### Computed ionisation energy, electron affinity and band gap across films with (11-20) faces

For 6 films with (11-20) faces, the table gives the ionisation energy, electron affinity and band gap. These are calculated values, obtained with LDA in GPAW. Structures were relaxed with PBE first, and the properties were then calculated on those fixed structures with a different method.

| crystal | crystal structure | film | ionisation energy (eV) | electron affinity (eV) | band gap (eV) |
|---|---|---|---|---|---|
| ZnS(11-20) | wurtzite | 3.8 Å | 6.559 | 3.595 | 2.96 |
| GaInAsP(11-20) | P3m1 | 4.1 Å | 5.754 | 3.962 | 1.79 |
| CdHgTeS(11-20) | – | 8 Å, Te at the surface | 5.040 | 4.371 | 0.67 |
| GaInAsN(11-20) | P3m1 | 5.6 Å | 4.995 | 4.769 | 0.23 |
| Ga3SbAs2(11-20) | P3m1 | 10.4 Å | 4.979 | 4.383 | 0.60 |
| Ga2In2AsPN2(11-20) | – | 7 Å, P at the surface | 4.851 | 4.641 | 0.21 |

The band gap mostly runs against the electron affinity. Crystals whose electron affinity is larger generally show a smaller band gap. There are exceptions, GaInAsN(11-20) among them. Its electron affinity (4.769 eV) is larger than that of Ga2In2AsPN2(11-20) (4.641 eV), while its band gap (0.23 eV) is larger than that of Ga2In2AsPN2(11-20) (0.21 eV). The band gap spans a range from 0.21 eV for Ga2In2AsPN2(11-20) up to 2.96 eV for ZnS(11-20), which mark the smallest and largest values in the set.